**Calculated maximum atomic spin moment, volume per atom and formation energy of crystals of four elements**

For 17 crystals of four elements, maximum atomic spin moment, volume per atom and formation energy were calculated with PBE+U using VASP 6.6.1. The results are given below. Unlike the other columns, the mean atomic mass does not come from the calculations but from the formula.

| crystal | max. spin moment of an atom (μB) | mean atomic mass (u) | volume per atom (Å³) | formation energy (eV/atom) |
|---|---|---|---|---|
| Fe2AgBiO4 (P4/nmm) | 3.72 | 62 | 16.35 | −1.247 |
| MnIr3O4F6 (Fm-3m) | 4.73 | 58 | 11.23 | −1.252 |
| NaLiNi2O4 (Imma) | 1.68 | 26 | 9.37 | −1.409 |
| KNa2NiO3 (Cmcm) | 1.97 | 27 | 14.90 | −1.413 |
| Rb2Zn4Fe2O7 (P4_2/mnm) | 3.68 | 44 | 14.17 | −1.631 |
| Na2Fe2C2O7 (P-31c) | 3.66 | 23 | 13.52 | −1.671 |
| CrFe2MoO8 (C2/m) | 3.75 | 32 | 13.74 | −1.809 |
| Ba2NiSe3O9 (P-1) | 1.80 | 48 | 17.15 | −1.997 |
| LiCoPtF6 (Cc) | 2.77 | 42 | 11.90 | −2.139 |
| RbK2V3O8 (P-3m1) | 1.83 | 32 | 15.79 | −2.442 |
| Sr2MnSbO6 (I4/mmm) | 3.83 | 45 | 13.01 | −2.568 |
| CaMn2B2O6 (I4/mcm) | 4.59 | 24 | 12.62 | −2.573 |
| Sr4VRe2O12 (R-3) | 1.72 | 51 | 12.96 | −2.773 |
| KNb2VO7 (Pmc2_1) | 1.94 | 35 | 13.84 | −2.786 |
| Ba3Nb2NiO9 (P-3m1) | 1.80 | 53 | 14.04 | −3.048 |
| Na2TiMnF8 (I-4) | 4.65 | 25 | 13.01 | −3.256 |
| La3MnAl5O14 (P321) | 3.11 | 36 | 12.57 | −3.427 |

Volume per atom and mean atomic mass show no consistent connection in these data. Similar volume per atom does not imply similar mean atomic mass: Sr4VRe2O12 (12.96 Å³, 51 u) and Na2TiMnF8 (13.01 Å³, 25 u) are an example.